Calculated net spin moment per atom, degree of spin polarisation near the Fermi level and density of states near the Fermi level of crystals that contain zirconium

The following table holds the net spin moment per atom, degree of spin polarisation near the Fermi level and density of states near the Fermi level of 6 crystals that contain zirconium. All values come from calculations with LDA in SIESTA. A relaxation with PBE precedes these calculations and fixes the structures.

| crystal | net moment per atom (μB) | degree of spin polarisation (%) | DOS within 0.2 eV of the Fermi level (states/eV per atom) |
|---|---|---|---|
| Sr2ZrRuO6 (I4/m) | 0.20 | 76 | 0.30 |
| ZrTiCrN3 (P3m1) | 0.35 | 11 | 0.43 |
| ZrHfCrN3 (P3m1) | 0.33 | 1 | 0.34 |
| Zr2TiVN4 (P4mm) | 0.08 | 18 | 0.56 |
| Zr2HfVN4 (P4mm) | 0.17 | 33 | 0.55 |
| Zr2VMoN4 (P4mm) | 0.11 | 17 | 0.68 |

Among the crystals, ZrTiCrN3 reaches the largest net spin moment per atom with 0.35 μB, while Zr2TiVN4 shows the smallest net spin moment per atom with 0.08 μB. The table shows a tendency for the density of states near the Fermi level to decrease as the net spin moment per atom increases. A comparison of ZrTiCrN3 and Sr2ZrRuO6 runs against this tendency. ZrTiCrN3 has the larger net spin moment per atom of the two (0.35 μB against 0.20 μB), while its density of states near the Fermi level (0.43 states/eV per atom) is higher than that of Sr2ZrRuO6 (0.30 states/eV per atom).